For 12 crystals that contain arsenic, the minimum direct gaps were calculated with rSCAN in GPAW, and the results are collected below. The crystal structures had been relaxed beforehand with a different method, PBE. The mean atomic mass listed here follows from the formula and is not an outcome of the calculations.

| crystal | minimum direct gap (eV) | mean atomic mass (u) |
|---|---|---|
| Ga3AsP2 (P3m1) | 1.4 | 57.67 |
| Ga3As2P (P3m1) | 1.0 | 65.00 |
| GaAs (zinc blende) | 0.5 | 72.32 |
| AlGa2As3 (Imm2) | 1.1 | 65.20 |
| AlIn2As2P (Cm) | 0.9 | 72.91 |
| GaBSbAs (R3m) | 1.0 | 69.30 |
| Al2AsP (Cm) | 2.1 | 39.96 |
| Na2Ca2SbAs (P4mm) | 1.5 | 53.80 |
| LiGaAsCl (I2_12_12_1) | 1.4 | 46.76 |
| Ga3SbAs2 (Imm2) | 0.2 | 80.13 |
| Al2Ga2AsP3 (Fmm2) | 1.9 | 45.16 |
| GaIn2As2P (I-4m2) | 0.3 | 80.03 |

Crystals with a larger minimum direct gap tend to have a lower mean atomic mass. AlGa2As3 and Ga3As2P provide a counterexample. The minimum direct gap of AlGa2As3 is larger (1.1 eV against 1.0 eV), but the mean atomic mass of AlGa2As3 is higher (65.20 u against 65.00 u).

The minimum direct gap ranges from 0.2 eV for Ga3SbAs2 up to 2.1 eV for Al2AsP. The 4 crystals that contain aluminium have a mean minimum direct gap of 1.5 eV, against 0.9 eV for the others.